I've put the Debye temperature and lattice parameter a of 8 crystals of space group Pmmm that contain palladium into the table below. The figures come from PBEsol calculations run in the unnamed code. The mean atomic mass isn't a calculated result, of course: it follows directly from the formula.

```
crystal       elastic Debye temperature (K)  a (Å)  mean atomic mass (u)
Cu2AuPd6Sn3                          275.44   3.85                109.89
VPdPt                                392.19   2.70                117.48
NiCu2Pd3Sn2                          293.21   3.93                 92.81
AlCuPd2                              372.55   3.40                 75.84
Ni7Cu4PdSn4                          338.36   3.68                 77.89
NiCuPd4Sn2                           319.33   3.87                 98.17
Ni5Cu4Pd3Sn4                         315.06   3.76                 83.86
TiPdSi2                              308.31   3.50                 52.61
```

In most cases a larger lattice parameter a goes with a lower Debye temperature, although there are exceptions. The trend breaks down for NiCuPd4Sn2 and TiPdSi2. Although NiCuPd4Sn2 has the larger lattice parameter a of the two (3.87 Å and 3.50 Å), its Debye temperature is higher than that of TiPdSi2 (319.33 K and 308.31 K). VPdPt has the highest Debye temperature in the table, at 392.19 K, and Cu2AuPd6Sn3 the lowest, at 275.44 K.